# Band gap, electron affinity and ionisation energy of films with (110) faces that contain oxygen

For 10 films with (110) faces that contain oxygen I computed the band gap, electron affinity and ionisation energy with LDA in CP2K 2026.2, and the results are collected in the table below. The geometries used here come from an earlier relaxation with PBEsol.

```
crystal,crystal structure,film,band gap (eV),electron affinity (eV),ionisation energy (eV)
Sc2Si2O7(110),C2/m,15.2 Å,4.0,3.6,7.6
Si2N2O(110),–,"9 Å, N at the surface",3.8,3.3,7.2
Al2O3(110),C2/m,8.5 Å,3.3,3.4,6.7
KTi2AlO6(110),Amm2,4.3 Å,3.1,3.4,6.6
SnSiO4(110),C222_1,15.3 Å,2.5,6.3,8.8
La2YCu3O6(110),C2/m,7.2 Å,2.3,2.0,4.4
Si4PN3O2(110),–,"9 Å, P at the surface",1.8,4.1,5.9
LaSO(110),Cmce,10.7 Å,1.6,1.9,3.6
Si4AsN3O2(110),–,"9 Å, As at the surface",0.8,4.7,5.5
MgZn2O3(110),–,"9 Å, Mg at the surface",0.7,3.8,4.5
```

Of all the entries, Sc2Si2O7(110) shows the largest band gap (4.0 eV) and MgZn2O3(110) the smallest (0.7 eV). On the whole, a larger band gap goes along with a higher ionisation energy in this set. The trend breaks for Si2N2O(110) relative to SnSiO4(110), where a larger band gap (3.8 eV rather than 2.5 eV) comes with an ionisation energy that is lower, namely 7.2 eV rather than 8.8 eV.